The following table gives the change in volume per atom and distance to the site's neighbours for 12 point defects in crystals that contain phosphorus. The values are results of PET-OMat-S calculations run in UPET.

| crystal | crystal structure | defect | change in volume (%) | mean distance to neighbours (Å) |
|---|---|---|---|---|
| AlIn5P6 | P-4m2 | Cd-doped, cell of 48 atoms | 1.039 | 2.575 |
| AlP | NiAs type | 2.78% Si | 0.283 | 2.594 |
| Zr2Co6Cu6P7 | Pm | 7.14% C | −1.710 | 2.174 |
| Al2AsP | Pm | 16.7% S | −0.148 | 2.485 |
| TiCdAsP | R3m | 25% O | −1.803 | 2.513 |
| Ta2Nb2AsP3 | Cm | 25% Hf | 1.259 | 2.609 |
| Al8Sb3As3P2 | P3m1 | 11.1% Ge | 0.011 | 2.466 |
| RuWP2 | Pmn2_1 | 25% Zr | 4.225 | 2.616 |
| GaP | zinc blende | Cd-doped, cell of 32 atoms | 1.485 | 2.527 |
| Fe3P | I-4 | 12.5% S | −0.029 | 2.313 |
| NiMoP2 | P6_3/mmc | W-doped, cell of 32 atoms | 0.113 | 2.548 |
| TaNbP2 | Pc | Te-doped, cell of 32 atoms | 1.968 | 2.691 |

Among the entries, RuWP2 with 25% Zr has the largest change in volume per atom, at 4.225 %, and TiCdAsP with 25% O has the smallest change in volume per atom, at −1.803 %. As a rule, though not without exceptions, a larger change in volume per atom is accompanied by a larger distance to the site's neighbours. Against this tendency, Cd-doped GaP has a larger change in volume per atom than AlP with 2.78% Si (1.485 % and 0.283 %) but a smaller distance to the site's neighbours (2.527 Å and 2.594 Å). Fe3P with 12.5% S and TiCdAsP with 25% O also depart from the tendency. The change in volume per atom of Fe3P with 12.5% S is larger (−0.029 % compared with −1.803 %), but its distance to the site's neighbours is smaller, at 2.313 Å against 2.513 Å for TiCdAsP with 25% O.